The table lists the shear modulus, density, bulk modulus and volume per atom of 15 crystals of four elements, calculated with PET-OMat-S+D3(BJ) in UPET.

```
crystal      structure  shear modulus (GPa)  density (g/cm³)  bulk modulus (GPa)  volume per atom (Å³)
Sc2Al3InN6        P31m                   69             4.09                 159                  12.5
ZrHfSnSe6         P312                   22             6.37                  38                  25.0
SnBi2Sb2Te7      P-3m1                   17             7.13                  35                  32.5
K2MgSnF6          C2/m                   20             3.55                  47                  15.7
Cs2SnPbCl6        P4/m                    9             3.86                  23                  34.6
Hf2BrN2Cl          R3m                   16             7.90                  48                  17.5
Co4Sb3AsS4          R3                   87             7.17                 136                  15.5
Ti4BrN4Cl3        Fmm2                   36             3.56                  48                  16.9
Ga2Cu2SeS3          Pc                   33             4.79                  81                  19.2
MgZn2CdSe4        P3m1                   19             4.86                  55                  24.9
Li2CdSnS4        I-42m                   16             3.52                  43                  22.0
Ga5InSe4S2          Cm                   18             4.80                  31                  24.3
Ga3TlGe4Te4         Cm                   20             5.87                  32                  28.6
Zn2Cd2Se3S        Fmm2                   21             5.26                  58                  24.7
Mg3Zn3Te5Se       P31m                   15             4.62                  43                  29.5
```

The volume per atom and the density show no clear relation in this table. We obtain the density as mean atomic mass over volume per atom. For a mass in u and a volume in Å³, the factor 1.6605 converts the result to g/cm³. Hf2BrN2Cl has the highest density in the table, 7.90 g/cm³, and Li2CdSnS4 the lowest, 3.52 g/cm³.